Volume per atom, bulk modulus and elastic constant C13 of crystals that contain nickel

We calculated the volume per atom, bulk modulus and elastic constant C13 of 8 crystals that contain nickel with MEAM. The calculations used LAMMPS 22 Jul 2025. The table gives the results.

```
crystal	structure	volume per atom (Å³)	bulk modulus (GPa)	C13 (GPa)
TiAl2Ni3	P-3m1	12.209	164.1	90
MnFeNi2	P4mm	11.564	166.1	137
Ni2Pd	P-3m1	12.480	187.2	118
CrFe2Co2Ni7	P-4m2	11.210	189.8	150
MnFeCo3Ni3	P4mm	11.227	189.9	150
Fe3CoNi2	P4/mmm	11.470	190.2	150
FeCoNi2	P4mm	11.229	191.8	147
FeCoNi	P3m1	11.298	200.1	135
```

The volume per atom ranges from 11.210 Å³ for CrFe2Co2Ni7 to 12.480 Å³ for Ni2Pd. Crystals with a larger volume per atom tend to have a lower elastic constant C13. Compare Fe3CoNi2 with FeCoNi2. The volume per atom of Fe3CoNi2 is larger, at 11.470 Å³ against 11.229 Å³. But its elastic constant C13 is higher, at 150 GPa against 147 GPa. The 5 crystals that contain cobalt have a mean volume per atom of 11.287 Å³. The others have a mean of 12.084 Å³.